The 8 crystals of space group Amm2 that contain germanium in the table below were treated with PET-OMat-S in UPET, and their calculated bulk modulus, transverse speed of sound and Young's modulus are listed.

| crystal | bulk modulus (GPa) | transverse speed of sound (km/s) | Young's modulus (GPa) |
|---|---|---|---|
| Ni2Pt4SiGe2 | 172.2 | 1.847 | 128.0 |
| TaWSi2Ge2 | 170.0 | 3.542 | 311.9 |
| Ca2AuGe | 44.0 | 2.036 | 60.8 |
| NbWSi2Ge2 | 164.4 | 3.774 | 299.0 |
| Ti2TaNi3Ge3 | 162.8 | 2.789 | 179.4 |
| Ti3CoPt2Si2Ge | 174.2 | 2.941 | 204.6 |
| CoPd3Ge2 | 130.5 | 1.956 | 100.3 |
| VWSi2Ge2 | 165.9 | 3.833 | 298.7 |

Of the crystals considered, TaWSi2Ge2 has the highest Young's modulus, at 311.9 GPa, whereas Ca2AuGe, at 60.8 GPa, has the lowest. A higher Young's modulus is, on the whole, accompanied by a higher transverse speed of sound.

The comparison of Ni2Pt4SiGe2 with Ca2AuGe runs counter to this trend. Although Ni2Pt4SiGe2 has the higher Young's modulus of the two (128.0 GPa against 60.8 GPa), its transverse speed of sound is lower (1.847 km/s against 2.036 km/s). Another departure from the tendency concerns TaWSi2Ge2 and VWSi2Ge2, with Young's modulus values of 311.9 GPa and 298.7 GPa and transverse speed of sound values of 3.542 km/s and 3.833 km/s, respectively, so that the higher Young's modulus is here accompanied by the lower transverse speed of sound. Of the crystals in the table, 3 contain tungsten. Their mean Young's modulus is 303.2 GPa, whereas the remaining crystals average 134.6 GPa.